This table lists the mean nearest-neighbour distance and maximum zone-centre phonon frequency without LO shift of 10 crystals of space group Pm that contain phosphorus, as calculated with PET-OMat-S in UPET 0.3.1. The mean atomic mass is not a calculated result but follows from the formula.

```json
[
  {"crystal": "GaIn5P6", "mean atomic mass (u)": 69, "mean nearest-neighbour distance (Å)": 2.5121, "max. phonon at Γ, no LO shift (cm⁻¹)": 331},
  {"crystal": "MnNiB2P2", "mean atomic mass (u)": 33, "mean nearest-neighbour distance (Å)": 2.0123, "max. phonon at Γ, no LO shift (cm⁻¹)": 697},
  {"crystal": "Si5GeP8", "mean atomic mass (u)": 33, "mean nearest-neighbour distance (Å)": 2.2511, "max. phonon at Γ, no LO shift (cm⁻¹)": 529},
  {"crystal": "FeMoPbP", "mean atomic mass (u)": 97, "mean nearest-neighbour distance (Å)": 2.4322, "max. phonon at Γ, no LO shift (cm⁻¹)": 395},
  {"crystal": "Al6As5P", "mean atomic mass (u)": 47, "mean nearest-neighbour distance (Å)": 2.4491, "max. phonon at Γ, no LO shift (cm⁻¹)": 406},
  {"crystal": "Al2Ga4Sb3P3", "mean atomic mass (u)": 66, "mean nearest-neighbour distance (Å)": 2.4591, "max. phonon at Γ, no LO shift (cm⁻¹)": 390},
  {"crystal": "Ga6Sb3As2P", "mean atomic mass (u)": 80, "mean nearest-neighbour distance (Å)": 2.5097, "max. phonon at Γ, no LO shift (cm⁻¹)": 327},
  {"crystal": "In4Sb2AsP", "mean atomic mass (u)": 101, "mean nearest-neighbour distance (Å)": 2.6847, "max. phonon at Γ, no LO shift (cm⁻¹)": 280},
  {"crystal": "Al4Sb2AsP", "mean atomic mass (u)": 57, "mean nearest-neighbour distance (Å)": 2.4884, "max. phonon at Γ, no LO shift (cm⁻¹)": 389},
  {"crystal": "AlGa5As5P", "mean atomic mass (u)": 65, "mean nearest-neighbour distance (Å)": 2.4546, "max. phonon at Γ, no LO shift (cm⁻¹)": 391}
]
```

With 697 cm⁻¹, MnNiB2P2 has the highest maximum zone-centre phonon frequency without LO shift listed, while In4Sb2AsP has the lowest at 280 cm⁻¹. Mean nearest-neighbour distance and maximum zone-centre phonon frequency without LO shift tend to move in opposite directions here: a higher maximum zone-centre phonon frequency without LO shift mostly comes with a smaller mean nearest-neighbour distance.

Against the tendency, GaIn5P6 has a higher maximum zone-centre phonon frequency without LO shift than Ga6Sb3As2P (331 cm⁻¹ against 327 cm⁻¹) and still a mean nearest-neighbour distance that is larger, 2.5121 Å against 2.5097 Å. A mean maximum zone-centre phonon frequency without LO shift of 346 cm⁻¹ is found for the 4 crystals that contain antimony, against 458 cm⁻¹ for the others.